# Calculated density of states near the Fermi level, mean nearest-neighbour distance and surface energy of films with (010) faces that contain aluminium

Density of states near the Fermi level, mean nearest-neighbour distance and surface energy, calculated with PBEsol in VASP, for 15 films with (010) faces that contain aluminium. Values are below.

| crystal | crystal structure | film | DOS within 0.2 eV of the Fermi level (states/eV per atom) | mean nearest-neighbour distance (Å) | surface energy (J/m²) |
|---|---|---|---|---|---|
| Al2SbAs(010) | Cm | 7.9 Å | 0.370 | 2.59 | 0.67 |
| MgAl4(010) | P-1 | 4.7 Å | 0.405 | 2.79 | 1.05 |
| Y2AlSi2Sn(010) | C2/m | 6.2 Å | 0.516 | 2.74 | 1.07 |
| Al2Cu(010) | Cmmm | 17.4 Å | 0.343 | 2.65 | 1.25 |
| Al3Ni(010) | C2/m | 6.9 Å | 0.480 | 2.53 | 1.35 |
| Al3Ir(010) | C2/m | 4.4 Å | 0.726 | 2.60 | 1.82 |
| NbAl(010) | Cmmm | 19.3 Å | 0.494 | 2.77 | 1.90 |
| Al3CoNi2(010) | P2_1/m | 8.0 Å | 0.536 | 2.41 | 1.93 |
| TiAl4W(010) | Amm2 | 5.7 Å | 0.820 | 2.68 | 1.95 |
| TiTaAl4(010) | Amm2 | 7.8 Å | 0.507 | 2.73 | 1.95 |
| Al3CoNi(010) | Imm2 | 5.5 Å | 0.833 | 2.41 | 2.00 |
| TiTaAl3Co(010) | Amm2 | 5.6 Å | 0.979 | 2.55 | 2.04 |
| Al4Co3(010) | Cm | 5.4 Å | 1.150 | 2.33 | 2.33 |
| NbAl2Ru3(010) | Cmmm | 6.4 Å | 0.532 | 2.61 | 2.44 |
| Al3NiRu2(010) | Cmmm | 6.2 Å | 0.575 | 2.51 | 2.46 |

Trend: higher surface energy, higher density of states near the Fermi level. It holds for most rows, not all. Compare NbAl2Ru3(010) and TiAl4W(010). NbAl2Ru3(010) has the higher surface energy, 2.44 J/m² against 1.95 J/m². But its density of states near the Fermi level is lower, 0.532 states/eV per atom against 0.820 states/eV per atom.

TiTaAl4(010) also goes against the trend when compared with Al3Ir(010). Its surface energy is higher (1.95 J/m² vs. 1.82 J/m²). Yet its density of states near the Fermi level is lower (0.507 states/eV per atom vs. 0.726 states/eV per atom). Average density of states near the Fermi level: 0.874 states/eV per atom over the 4 crystals that contain cobalt, 0.524 states/eV per atom over all others. Al4Co3(010) has the highest density of states near the Fermi level in the table, 1.150 states/eV per atom. Al2Cu(010) has the lowest, 0.343 states/eV per atom.